For 9 films with (110) faces that contain nitrogen we tabulate the electron affinity and minimum direct gap. These are computed results, obtained with r2SCAN using GPAW 26.7.0.

| crystal | crystal structure | film | electron affinity (eV) | minimum direct gap (eV) |
|---|---|---|---|---|
| Al3As2N(110) | – | 12 Å, N at the surface | 4.467 | 0.3 |
| Al7As5N2(110) | – | 14 Å, N at the surface | 4.431 | 0.3 |
| CuPN2(110) | I-42d | 9.3 Å | 3.896 | 1.9 |
| ScInN2(110) | P4/mmm | 9.1 Å | 3.541 | 0.9 |
| Al2InN3(110) | Cmc2_1 | 14.7 Å | 3.437 | 2.1 |
| Si2N2O(110) | Cmc2_1 | 4.7 Å | 2.969 | 4.2 |
| AlN(110) | zinc blende | 20.1 Å | 2.472 | 3.5 |
| YN(110) | rock salt | 10.3 Å | 1.996 | 1.0 |
| H4BrN(110) | P-43m | 14.0 Å | 1.445 | 4.4 |

Of the crystals listed, Al3As2N(110) has the largest electron affinity (4.467 eV) and H4BrN(110) the smallest (1.445 eV). As a general trend, a crystal with a larger minimum direct gap tends to have a smaller electron affinity.

The trend does not hold for Al2InN3(110) and YN(110). Although the minimum direct gap of Al2InN3(110) is larger (2.1 eV against 1.0 eV), its electron affinity of 3.437 eV is larger than the 1.996 eV of YN(110). Of the crystals in the table, 4 contain aluminium. Their electron affinity averages 3.702 eV, against 2.769 eV for the others.